Computed formation energy, effective electron mass and effective hole mass of selected crystals of space group C2

Below are the formation energy, effective electron mass and effective hole mass of 8 crystals of space group C2, each obtained from a PBE calculation in VASP.

```
crystal,formation energy (eV/atom),electron mass (mₑ),hole mass (mₑ)
Al2Ga3In3P8,-0.39,0.1,0.215
Mg2Ge2AsP3,-0.31,0.1,0.236
GaInTeS,-0.34,0.5,0.422
YAl4GaN6,-0.97,0.3,0.559
MgZn2O3,-1.84,0.2,0.739
HfAg4SnPb2Se8,-0.42,0.6,0.748
TaNbAg2O6,-1.96,0.7,1.424
Mg2C2S3O3,-1.09,2.0,3.661
```

In most cases, the effective hole mass is smaller where the formation energy is higher. Mg2Ge2AsP3 runs against this: its formation energy is higher than that of Al2Ga3In3P8 (-0.31 eV/atom against -0.39 eV/atom), yet its effective hole mass is larger (0.236 mₑ against 0.215 mₑ). Mean formation energy: -1.63 eV/atom for the 3 crystals that contain oxygen, -0.49 eV/atom for the rest. Mg2Ge2AsP3 has the highest formation energy in the table (-0.31 eV/atom), and TaNbAg2O6 has the lowest formation energy (-1.96 eV/atom).

Calculations of this kind say nothing about synthesis. Some of the crystals listed exist only on paper.